Calculated values of ionisation energy, band gap and electron affinity for sheets that contain germanium

The table lists the ionisation energy, band gap and electron affinity of 11 sheets that contain germanium, which we calculate with r2SCAN+rVV10 in VASP 6.6.1. Before these calculations, PBE+D3(BJ) relaxes all crystal structures.

```
crystal,form,ionisation energy (eV),band gap (eV),electron affinity (eV)
NaGeI3,2 layers,6.19,2.861,3.3
GeSn3Se8,single layer,6.18,0.634,5.5
SiGe2P3,2 layers,5.19,1.054,4.1
GeP,2 layers,5.10,0.893,4.2
GeS2,single layer,5.88,1.826,4.1
GeAsSe,2 layers,5.87,1.959,3.9
GeSn2Se6,2 layers,6.09,0.487,5.6
GeSnSe4,2 layers,6.04,0.361,5.7
GeSnS4,single layer,6.80,1.231,5.6
CrGeTe3,2 layers,5.11,0.520,4.6
CdGeI4,3 layers,6.05,2.179,3.9
```

In this table, ionisation energy and band gap show no clear relation. GeP gives the lowest ionisation energy we find in this table, 5.10 eV, while GeSnS4 gives the highest ionisation energy, 6.80 eV. For the remaining crystals the mean ionisation energy is 5.63 eV, while for the 4 that contain tin it is 6.28 eV.